We calculate the distance to the site's neighbours and change in volume per atom of 17 point defects in crystals that contain sulfur with PBE+D3(BJ), using VASP 6.6.1, and collect the values in the table below.

```json
[
  {"crystal": "NbWSe2S2", "crystal structure": "P-6m2", "defect": "25% N", "mean distance to neighbours (Å)": 2.0437, "change in volume (%)": -5.905},
  {"crystal": "SnS2", "crystal structure": "CdI2 type", "defect": "11.1% Al, −2.4% biaxial strain in the (0001) plane", "mean distance to neighbours (Å)": 2.4350, "change in volume (%)": -4.104},
  {"crystal": "ZrGeSeS3", "crystal structure": "P3m1", "defect": "16.7% P", "mean distance to neighbours (Å)": 2.6186, "change in volume (%)": -2.281},
  {"crystal": "PtSnSe2S2", "crystal structure": "P3m1", "defect": "P-doped, cell of 24 atoms", "mean distance to neighbours (Å)": 2.3931, "change in volume (%)": -1.472},
  {"crystal": "VMoS4", "crystal structure": "P-6m2", "defect": "Cl-doped, cell of 24 atoms", "mean distance to neighbours (Å)": 2.4525, "change in volume (%)": -1.393},
  {"crystal": "Mo2TeSe2S", "crystal structure": "P3m1", "defect": "12.5% As", "mean distance to neighbours (Å)": 2.5166, "change in volume (%)": -0.984},
  {"crystal": "ZrSnSe2S2", "crystal structure": "P3m1", "defect": "12.5% As", "mean distance to neighbours (Å)": 2.6872, "change in volume (%)": -0.574},
  {"crystal": "TiSnS4", "crystal structure": "P3m1", "defect": "Sb-doped, cell of 24 atoms", "mean distance to neighbours (Å)": 2.5772, "change in volume (%)": -0.224},
  {"crystal": "Ga4Te3S", "crystal structure": "P3m1", "defect": "Pb-doped, −2% biaxial strain in the (0001) plane, cell of 32 atoms", "mean distance to neighbours (Å)": 2.8489, "change in volume (%)": 0.381},
  {"crystal": "TaPtSeS3", "crystal structure": "P3m1", "defect": "Cl-doped, cell of 24 atoms", "mean distance to neighbours (Å)": 2.5216, "change in volume (%)": 0.502},
  {"crystal": "HfTiS4", "crystal structure": "P-3m1", "defect": "11.1% Sb", "mean distance to neighbours (Å)": 2.5652, "change in volume (%)": 0.528},
  {"crystal": "SiSeS", "crystal structure": "P3m1", "defect": "Al-doped, cell of 27 atoms", "mean distance to neighbours (Å)": 2.4596, "change in volume (%)": 0.633},
  {"crystal": "MoSnS4", "crystal structure": "P-6m2", "defect": "Bi-doped, −2% biaxial strain in the (0001) plane, cell of 24 atoms", "mean distance to neighbours (Å)": 2.6495, "change in volume (%)": 1.240},
  {"crystal": "VS2", "crystal structure": "CdI2 type", "defect": "5.56% Sb", "mean distance to neighbours (Å)": 2.7535, "change in volume (%)": 1.377},
  {"crystal": "TiSeS", "crystal structure": "P-3m1", "defect": "Cl-doped, cell of 24 atoms", "mean distance to neighbours (Å)": 2.5227, "change in volume (%)": 1.597},
  {"crystal": "Hf2Sn2Se5S3", "crystal structure": "Pm", "defect": "Bi-doped, cell of 24 atoms", "mean distance to neighbours (Å)": 3.1595, "change in volume (%)": 2.255},
  {"crystal": "GaInS2", "crystal structure": "P-6m2", "defect": "6.25% Br", "mean distance to neighbours (Å)": 2.8554, "change in volume (%)": 2.320}
]
```

The distance to the site's neighbours is largest for Bi-doped Hf2Sn2Se5S3, at 3.1595 Å, and smallest for NbWSe2S2 with 25% N, at 2.0437 Å. In most cases, a crystal with a larger distance to the site's neighbours also has a larger change in volume per atom.

Compared with Al-doped SiSeS, ZrGeSeS3 with 16.7% P has a larger distance to the site's neighbours, 2.6186 Å against 2.4596 Å, but a change in volume per atom that is smaller, −2.281 % against 0.633 %. SnS2 with 11.1% Al and Al-doped SiSeS have nearly the same distance to the site's neighbours, 2.4350 Å and 2.4596 Å, but their change in volume per atom differs clearly: −4.104 % against 0.633 %.